## Crystals that contain cadmium compared by minimum direct gap, formation energy, density and mean nearest-neighbour distance

The table lists the minimum direct gap, formation energy, density and mean nearest-neighbour distance of 6 crystals that contain cadmium, which we calculate with LDA in ABINIT 10.8.3.

<table>
<tr><th>crystal</th><th>structure</th><th>minimum direct gap (eV)</th><th>formation energy (eV/atom)</th><th>density (g/cm³)</th><th>mean nearest-neighbour distance (Å)</th></tr>
<tr><td>Cd2HgS3</td><td>P3m1</td><td>0.3</td><td>−0.5485</td><td>6.00</td><td>2.50</td></tr>
<tr><td>CdPb2SeS2</td><td>P-3m1</td><td>0.6</td><td>−0.5643</td><td>7.83</td><td>2.83</td></tr>
<tr><td>ZrTiCd2S2O4</td><td>I4mm</td><td>0.8</td><td>−2.1047</td><td>5.33</td><td>2.11</td></tr>
<tr><td>MgCdSe2</td><td>P3m1</td><td>1.3</td><td>−0.8925</td><td>4.66</td><td>2.56</td></tr>
<tr><td>LiCdP</td><td>half-Heusler</td><td>0.7</td><td>−0.5022</td><td>4.71</td><td>2.58</td></tr>
<tr><td>CaCdSi2O6</td><td>C2/c</td><td>4.0</td><td>−2.9120</td><td>4.34</td><td>1.73</td></tr>
</table>

- Of all crystals listed, LiCdP shows the highest formation energy, at −0.5022 eV/atom, while CaCdSi2O6 shows the lowest, at −2.9120 eV/atom.
- A higher formation energy largely goes together with a smaller minimum direct gap, though not for every pair of crystals.
- MgCdSe2 departs from this trend: its formation energy is higher than that of ZrTiCd2S2O4 (−0.8925 eV/atom against −2.1047 eV/atom), yet its minimum direct gap is larger (1.3 eV against 0.8 eV).